Results for crystals of two elements: band gaps

In the table, calculated values of the band gaps are given for 12 crystals of two elements. The calculations were performed with FLEUR MaX-R8.1 at the WC level. Prior to these calculations, the structures were relaxed with PBE+D3(BJ). Unlike the other quantities, the mean atomic mass follows from the composition alone and was not obtained from the calculations.

| crystal | band gap (eV) | mean atomic mass (u) |
|---|---|---|
| SnS2 (P6_3mc) | 0.967 | 60.94 |
| CdSe (WC type) | 0.000 | 95.69 |
| CdSe (rock salt) | 0.000 | 95.69 |
| SnSe2 (CdI2 type) | 0.248 | 92.22 |
| CdS (wurtzite) | 1.044 | 72.23 |
| CdBr2 (P6_3mc) | 2.671 | 90.74 |
| CdS (WC type) | 0.000 | 72.23 |
| CdI2 (P6_3mc) | 2.078 | 122.07 |
| Bi2Te3 (R-3m) | 0.190 | 160.15 |
| PbO (Pbcm) | 1.966 | 111.60 |
| SiS2 (Ibam) | 2.534 | 30.74 |
| SiSe2 (Ibam) | 1.402 | 62.01 |

No systematic dependence of the band gap on the mean atomic mass can be discerned from these data. For the 4 entries that contain selenium, the band gap averages 0.412 eV. The remaining entries average 1.431 eV.